The density of states near the Fermi level and change in volume per atom of 11 boron-doped crystals that contain carbon were computed with PBEsol in VASP. The table collects the results.

```json
[
  {"crystal": "Si5C", "crystal structure": "P2/m", "defect": "B-doped, cell of 24 atoms", "DOS within 0.4 eV of the Fermi level (states/eV per atom)": 0.2, "change in volume (%)": 1.133},
  {"crystal": "Si3GeC2", "crystal structure": "I-4m2", "defect": "B-doped, cell of 30 atoms", "DOS within 0.4 eV of the Fermi level (states/eV per atom)": 0.2, "change in volume (%)": 1.217},
  {"crystal": "Si3Ge2SnC2", "crystal structure": "Pmm2", "defect": "B-doped, cell of 32 atoms", "DOS within 0.4 eV of the Fermi level (states/eV per atom)": 0.2, "change in volume (%)": 1.202},
  {"crystal": "WSiC2", "crystal structure": "P3m1", "defect": "B-doped, cell of 36 atoms", "DOS within 0.4 eV of the Fermi level (states/eV per atom)": 0.3, "change in volume (%)": 0.971},
  {"crystal": "Zr3CN2", "crystal structure": "P-6m2", "defect": "B-doped, cell of 36 atoms", "DOS within 0.4 eV of the Fermi level (states/eV per atom)": 0.3, "change in volume (%)": 0.608},
  {"crystal": "TiW3C2N2", "crystal structure": "P3m1", "defect": "B-doped, cell of 32 atoms", "DOS within 0.4 eV of the Fermi level (states/eV per atom)": 0.3, "change in volume (%)": 0.402},
  {"crystal": "Ta2C", "crystal structure": "CdI2 type", "defect": "B-doped, cell of 27 atoms", "DOS within 0.4 eV of the Fermi level (states/eV per atom)": 0.3, "change in volume (%)": 0.533},
  {"crystal": "HfNbCN", "crystal structure": "R3m", "defect": "B-doped, +1.5% biaxial strain in the (0001) plane, cell of 28 atoms", "DOS within 0.4 eV of the Fermi level (states/eV per atom)": 0.3, "change in volume (%)": 0.387},
  {"crystal": "Ta4CN", "crystal structure": "P-3m1", "defect": "B-doped, cell of 24 atoms", "DOS within 0.4 eV of the Fermi level (states/eV per atom)": 0.3, "change in volume (%)": 0.685},
  {"crystal": "Ta2GaC", "crystal structure": "P6_3/mmc", "defect": "B-doped, cell of 32 atoms", "DOS within 0.4 eV of the Fermi level (states/eV per atom)": 0.3, "change in volume (%)": 0.508},
  {"crystal": "NbC", "crystal structure": "rock salt", "defect": "B-doped, cell of 32 atoms", "DOS within 0.4 eV of the Fermi level (states/eV per atom)": 0.4, "change in volume (%)": 0.515}
]
```

At 1.217 %, the change in volume per atom of B-doped Si3GeC2 is the largest in the set. The change in volume per atom of B-doped HfNbCN is the smallest, at 0.387 %. In general, a higher density of states near the Fermi level goes with a smaller change in volume per atom, with some exceptions. The tendency does not hold for B-doped NbC and B-doped HfNbCN. Although the density of states near the Fermi level of B-doped NbC is higher (0.4 states/eV per atom against 0.3 states/eV per atom), its change in volume per atom is larger (0.515 % against 0.387 %). Averaged over the 4 crystals that contain silicon, the change in volume per atom is 1.131 %. The other crystals average 0.520 %.